This entry collects lattice parameter a, formation energy and density of 13 crystals of space group I4_1md that contain oxygen, each obtained with MACE-MPA-0+D3(BJ) in MACE.

| crystal | a (Å) | formation energy (eV/atom) | density (g/cm³) |
|---|---|---|---|
| TiSiO4 | 6.190 | −3.0034 | 4.23 |
| ZrSiO4 | 6.441 | −3.0421 | 4.83 |
| SiGeO4 | 6.121 | −2.3830 | 5.22 |
| TiSnO4 | 6.655 | −2.5351 | 5.58 |
| SnSiO4 | 6.396 | −2.2944 | 5.76 |
| ScAgSeO | 5.162 | −1.4798 | 5.97 |
| GeSnO4 | 6.550 | −1.8695 | 6.44 |
| YAgSeO | 5.308 | −1.5594 | 6.45 |
| HfTiO4 | 6.684 | −3.4652 | 6.99 |
| TaAlO4 | 6.487 | −3.1207 | 7.20 |
| HfSiO4 | 6.368 | −3.1829 | 7.39 |
| GdAgSeO | 5.375 | −1.5864 | 7.80 |
| LuAgSeO | 5.230 | −1.5811 | 8.67 |

Crystals with a higher formation energy mostly have a smaller lattice parameter a, though not without exception. Compare TiSnO4 with HfSiO4: the formation energy is −2.5351 eV/atom against −3.1829 eV/atom, while the lattice parameter a is 6.655 Å against 6.368 Å, so the lattice parameter a of TiSnO4 is larger despite its higher formation energy.

The same deviation occurs for GeSnO4 and TiSiO4. With a formation energy of −1.8695 eV/atom against −3.0034 eV/atom, GeSnO4 has the higher formation energy, while its lattice parameter a (6.550 Å) is larger than that of TiSiO4 (6.190 Å). For the 4 crystals that contain selenium, the mean lattice parameter a comes to 5.269 Å, while the other crystals give 6.432 Å. The calculations cover crystals that may never have been made. They do not show which of them can be prepared.